### Calculated values of density of states near the Fermi level and lattice parameter a across crystals of space group R3m that contain antimony

For 6 crystals of space group R3m that contain antimony, we calculated the density of states near the Fermi level and lattice parameter a with WC, using SIESTA, and the results are collected in the table below. The mean atomic mass is included for reference and is obtained from the formula alone, not from the calculations.

```
crystal      mean atomic mass (u)  DOS within 0.2 eV of the Fermi level (states/eV per atom)  a (Å)
LuScBiSb                   137.67                                                      0.178  4.231
Ga2In3Sb4As                104.59                                                      0.041  4.461
Ga3BSb4                     88.38                                                      0.037  4.195
In4SbP2N                    82.12                                                      0.127  4.115
AlInSbN                     69.39                                                      0.248  3.911
BSbAsP                      59.62                                                      0.230  3.191
```

Of all the entries, AlInSbN reaches the highest density of states near the Fermi level, 0.248 states/eV per atom, whereas Ga3BSb4 shows the lowest, 0.037 states/eV per atom. As a rule, though not without exceptions, a larger lattice parameter a goes along with a lower density of states near the Fermi level in this set. An exception is LuScBiSb: its lattice parameter a is larger than that of Ga3BSb4 (4.231 Å against 4.195 Å), yet its density of states near the Fermi level is higher (0.178 states/eV per atom against 0.037 states/eV per atom). With an almost equal lattice parameter a, 4.231 Å for LuScBiSb and 4.195 Å for Ga3BSb4, the two crystals still differ clearly in their density of states near the Fermi level: 0.178 states/eV per atom against 0.037 states/eV per atom.